Films with (010) faces that contain nitrogen: electron affinity, mean nearest-neighbour distance and ionisation energy

The electron affinity, mean nearest-neighbour distance and ionisation energy given here for 13 films with (010) faces that contain nitrogen came from r2SCAN calculations run in the unnamed code.

| crystal | crystal structure | film | electron affinity (eV) | mean nearest-neighbour distance (Å) | ionisation energy (eV) |
|---|---|---|---|---|---|
| Sc4AlGaN6(010) | C2/m | 9.2 Å | 2.2 | 2.053 | 3.6 |
| YScN2(010) | C2/m | 8.3 Å | 2.4 | 2.185 | 3.0 |
| YScInN3(010) | – | 7 Å, Y at the surface | 2.4 | 2.283 | 4.0 |
| CdGeN2(010) | Pna2_1 | 10.3 Å | 4.6 | 1.921 | 5.9 |
| AlGa3PN3(010) | Cm | 5.0 Å | 3.8 | 1.926 | 5.5 |
| AlGa3P2N2(010) | Cm | 8.8 Å | 3.8 | 2.005 | 5.6 |
| Y2ScGaN4(010) | Cm | 6.5 Å | 1.8 | 2.014 | 3.3 |
| Ba2ZnAsN(010) | P2_1/m | 4.1 Å | 1.2 | 2.182 | 2.4 |
| Sc4AlN5(010) | Immm | 6.6 Å | 2.9 | 2.155 | 3.8 |
| ScInN2(010) | – | 8 Å, Sc at the surface | 4.1 | 2.171 | 4.3 |
| Sc2InN3(010) | Immm | 9.2 Å | 2.6 | 2.225 | 4.2 |
| GaInN2(010) | R-3m | 9.5 Å | 4.8 | 2.023 | 4.8 |
| Al2GaIn3N6(010) | Cm | 14.9 Å | 4.2 | 1.934 | 5.2 |

The ionisation energy ranged from 2.4 eV for Ba2ZnAsN(010) to 5.9 eV for CdGeN2(010). Where the ionisation energy was higher, the electron affinity was mostly larger too. An example that did not follow was AlGa3P2N2(010) against GaInN2(010). The ionisation energy was 5.6 eV for AlGa3P2N2(010) and 4.8 eV for GaInN2(010), yet the electron affinity of AlGa3P2N2(010) (3.8 eV) was smaller than that of GaInN2(010) (4.8 eV). The 7 crystals that contain scandium had a mean ionisation energy of 3.7 eV, the others one of 4.9 eV.